### Crystals of space group Imm2 that contain phosphorus compared by density and Young's modulus

For 8 crystals of space group Imm2 that contain phosphorus we computed the density and Young's modulus at the PET-MAD-S 1.6 level in UPET. The results are given in the following table. One limit to keep in mind: calculations of this kind do not show whether a crystal can be made, and some of these exist only on paper.

```
crystal        density (g/cm³)  Young's modulus (GPa)
Al2BAsP2                   3.1                    150
Al3GaInP5                  3.3                    111
Al5As4P                    3.4                    104
Al2InAsP2                  3.7                     97
Ga3As2P                    4.9                    106
Ga5As4P                    5.1                    104
Al2In6Sb2As5P              5.1                     67
In5As4P                    5.4                     65
```

Broadly speaking, the crystals whose density is higher are the ones whose Young's modulus is lower. For Ga3As2P against Al5As4P it works the other way: the higher density belongs to Ga3As2P (4.9 g/cm³ against 3.4 g/cm³), but the Young's modulus of Ga3As2P is higher (106 GPa against 104 GPa). For the series Al5As4P 3.4 g/cm³, Ga5As4P 5.1 g/cm³, In5As4P 5.4 g/cm³, replacing the element with the next one down the group raises the density every time. The 5 crystals that contain aluminium have a mean density of 3.7 g/cm³, compared with 5.1 g/cm³ for the others.